The data set covers 6 crystals of space group P3m1. For each crystal it gives density of states near the Fermi level and lattice parameter a, calculated with PBEsol+D3(BJ) using GPAW.

| crystal | DOS within 0.2 eV of the Fermi level (states/eV per atom) | a (Å) |
|---|---|---|
| ZnGeAsP | 0.11 | 3.8638 |
| Hg2PI | 0.07 | 4.3032 |
| Cu2PI | 0.59 | 3.6845 |
| In2BAsP2 | 0.10 | 3.8363 |
| AlIn2AsN2 | 0.20 | 3.1918 |
| Ga3BiSbP | 0.09 | 4.1748 |

The density of states near the Fermi level ranges from 0.07 states/eV per atom for Hg2PI to 0.59 states/eV per atom for Cu2PI. A higher density of states near the Fermi level tends to go with a smaller lattice parameter a. Compare ZnGeAsP with In2BAsP2. The density of states near the Fermi level of ZnGeAsP, 0.11 states/eV per atom, is higher than the 0.10 states/eV per atom of In2BAsP2. The lattice parameter a of ZnGeAsP, 3.8638 Å, is larger than the 3.8363 Å of In2BAsP2. This goes against the tendency. These calculations do not show whether each crystal can be made. Some of them exist only on paper.